Calculated mean nearest-neighbour distance and lattice parameter b of crystals of space group P2_1/c that contain chlorine

This table collects our PBEsol results for the mean nearest-neighbour distance and lattice parameter b of 6 crystals of space group P2_1/c that contain chlorine. We run all calculations in VASP.

| crystal | mean nearest-neighbour distance (Å) | b (Å) |
|---|---|---|
| K2TeCl6 | 2.682 | 7.58 |
| K2SnCl6 | 2.608 | 7.25 |
| K2TiCl6 | 2.523 | 6.91 |
| RbAuCl4 | 2.455 | 6.51 |
| KAuCl4 | 2.435 | 6.33 |
| NaAuCl4 | 2.379 | 6.17 |

The order by lattice parameter b and the order by mean nearest-neighbour distance match for every crystal in the table.